**Table of shear modulus, bulk modulus and formation energy for crystals of space group Pm-3m**

Calculations with PET-OMat-S in UPET 0.3.1 gave the shear modulus, bulk modulus and formation energy of 12 crystals of space group Pm-3m. The table shows the results.

| crystal | shear modulus (GPa) | bulk modulus (GPa) | formation energy (eV/atom) |
|---|---|---|---|
| YTi3N4 | 141.19 | 228.4 | −1.5699 |
| TiCo3C | 66.18 | 219.0 | −0.1921 |
| Al8Fe4Co3Ni | 114.82 | 172.1 | −0.4896 |
| CoRu3Si8 | 43.72 | 153.2 | −0.3158 |
| CoNi3Si8 | 45.99 | 146.2 | −0.3994 |
| LuSc3N | 24.19 | 75.2 | −0.5639 |
| La4Se3S | 25.53 | 67.3 | −2.0233 |
| Mg3ZnSe4 | 38.95 | 58.2 | −1.0215 |
| GaCd3C | 10.56 | 53.6 | 0.7150 |
| Cd3PbSe4 | 26.63 | 53.4 | −0.4666 |
| SrCd3Se4 | 26.77 | 53.2 | −0.8121 |
| MgPb3Se4 | 25.86 | 48.9 | −0.6491 |

In most cases, a higher shear modulus comes with a higher bulk modulus. An exception is SrCd3Se4. Its shear modulus of 26.77 GPa is higher than the 24.19 GPa of LuSc3N. Its bulk modulus of 53.2 GPa is lower than the 75.2 GPa of LuSc3N. Among these crystals, 3 contain cadmium. Their mean shear modulus is 21.32 GPa. For the rest it is 58.49 GPa.